Results on formation energy and lattice parameter a for crystals of space group Pmc2_1 that contain germanium

For 12 crystals of space group Pmc2_1 that contain germanium, the formation energy and lattice parameter a have been calculated with PBEsol, using Quantum ESPRESSO 7.5. The results are collected in the table below. The mean atomic mass is given by the composition and is therefore independent of the calculations reported here.

```
crystal,mean atomic mass (u),formation energy (eV/atom),a (Å)
ZnGeO2,42.5,-1.30,3.190
Ni2SiGe,54.5,-0.45,3.368
VMoGe4,72.9,-0.22,3.391
NiRuGe2,76.3,-0.33,3.128
NiPdGe2,77.6,-0.43,3.453
Pd2SiGe,78.4,-0.55,3.515
Y2MgGeSb,79.3,-0.82,4.261
TaVGe4,87.1,-0.21,3.424
VWGe4,87.6,-0.13,3.391
NiPtGe2,99.8,-0.44,3.557
PdPtSiGe,100.6,-0.57,3.598
Pt2SiGe,122.7,-0.61,3.651
```

Crystals with a higher mean atomic mass tend to have a larger lattice parameter a as well, although the relation is not strict. VWGe4 and Pd2SiGe form an exception: the higher mean atomic mass belongs to VWGe4 (87.6 u, compared with 78.4 u), whereas its lattice parameter a (3.391 Å) is smaller than that of Pd2SiGe (3.515 Å). At the upper end of the range, Y2MgGeSb reaches a lattice parameter a of 4.261 Å. At the lower end stands NiRuGe2, with 3.128 Å.